### Mean nearest-neighbour distance and elastic constant C13 of crystals of space group I4mm from calculation

Using MACE-MPA-0 in MACE, we calculated the mean nearest-neighbour distance and elastic constant C13 of 19 crystals of space group I4mm, which the table below summarizes.

| crystal | mean nearest-neighbour distance (Å) | C13 (GPa) |
|---|---|---|
| ScGaInSb3 | 2.88 | 20.4 |
| NaLi2CuO2 | 1.95 | 44.5 |
| La3PrCl4O4 | 2.63 | 50.7 |
| SmCuBiO4 | 2.18 | 57.3 |
| YZnPt | 2.87 | 80.3 |
| Al2NiAgRu | 2.52 | 84.6 |
| Zr3HfSi4O4 | 2.26 | 92.8 |
| TiCu2AgMo | 2.71 | 110.9 |
| AlNiCu | 2.49 | 128.9 |
| CoNiPtSi6 | 2.35 | 144.9 |
| CoCuRu | 2.52 | 146.6 |
| CoPt3Si4 | 2.40 | 146.9 |
| ZrHfCrN3 | 2.12 | 148.3 |
| CoPdRuSi6 | 2.37 | 154.6 |
| CoPtRuSi6 | 2.38 | 158.0 |
| CoIrRuSi6 | 2.38 | 168.1 |
| CoNiRuSi6 | 2.35 | 169.5 |
| AlFeMo | 2.50 | 181.3 |
| TaNbW3 | 2.77 | 208.5 |

The elastic constant C13 spans from 20.4 GPa for ScGaInSb3 to 208.5 GPa for TaNbW3. No systematic trend connects the elastic constant C13 with the mean nearest-neighbour distance in the table. Averaged over the 4 crystals that contain oxygen, the elastic constant C13 is 61.3 GPa, against 136.8 GPa for the other crystals.